### Net spin moment per atom and density of states near the Fermi level of films with (010) faces

We calculated the net spin moment per atom and density of states near the Fermi level for 7 films with (010) faces, using r2SCAN+rVV10 in VASP 6.6.1, and collected the results in the table that follows. The crystal structures were relaxed beforehand with PBEsol, and these calculations start from those structures.

```
crystal         crystal structure                    film  net moment per atom (μB)  DOS within 0.2 eV of the Fermi level (states/eV per atom)
VW2Si6(010)                  Immm                   3.9 Å                      0.23                                                        1.0
Fe3Te4Se2(010)                  –  9 Å, Se at the surface                      0.49                                                        0.6
FeSb2(010)                   Pnnm                  16.1 Å                      0.46                                                        0.5
FeTe2(010)                      –  9 Å, Te at the surface                      0.44                                                        0.4
TiTaO4(010)                  Cmmm                  10.1 Å                      0.12                                                        0.3
FeB4(010)                    Pnnm                   5.3 Å                      0.20                                                        0.3
Hf2VCN2(010)                 Imm2                   6.6 Å                      0.11                                                        0.2
```

The net spin moment per atom and the density of states near the Fermi level go the same way on the whole, in that the larger the one, the higher the other, as a rule rather than without fail. Compare FeSb2(010) with VW2Si6(010). The net spin moment per atom is larger for FeSb2(010) (0.46 μB against 0.23 μB), but the density of states near the Fermi level of FeSb2(010) is lower (0.5 states/eV per atom against 1.0 states/eV per atom). Averaged over the 4 crystals that contain iron, the net spin moment per atom is 0.40 μB. For the remaining ones it is 0.15 μB. Of all the crystals here, the net spin moment per atom is largest for Fe3Te4Se2(010) (0.49 μB) and smallest for Hf2VCN2(010) (0.11 μB).